All values in the table are calculated. They cover the volume per atom and transverse speed of sound of 13 crystals of four elements and come from GFN1-xTB runs in tblite 0.8.0.

```
crystal       structure  volume per atom (Å³)  transverse speed of sound (km/s)
HfTi5C2N2            C2                11.722                             3.225
Al10GaInAs12       Amm2                22.146                             2.447
Al4SbAsP2          Pmm2                22.201                             2.869
GaIn2AsP2          P3m1                25.078                             2.169
Al7As2P3N2         Imm2                18.471                             3.294
Al2In2AsP3         Cmm2                23.704                             2.421
HfTi3C2N2          Pmmm                10.035                             3.970
Al3GaIn2P6           Cm                22.995                             3.106
In4AsP2N          P-42m                24.279                             1.942
SiGe4Sn2Pb           Pm                27.736                             1.952
ZrSi4GeN8            Pm                11.967                             3.559
NbSi3Ge2C2           Cm                15.354                             2.861
Al5InAs4P2         Pmm2                22.234                             2.598
```

On the whole, the volume per atom is smaller where the transverse speed of sound is higher. One exception is Al3GaIn2P6, whose transverse speed of sound of 3.106 km/s is higher than the 2.447 km/s of Al10GaInAs12, whilst its volume per atom, 22.995 Å³, is larger than 22.146 Å³. Of the crystals listed, 3 contain carbon. Their mean transverse speed of sound is 3.352 km/s, compared with 2.636 km/s for the rest.

Bear in mind that some of these crystals exist only on paper, and calculations of this kind do not tell us which can be made.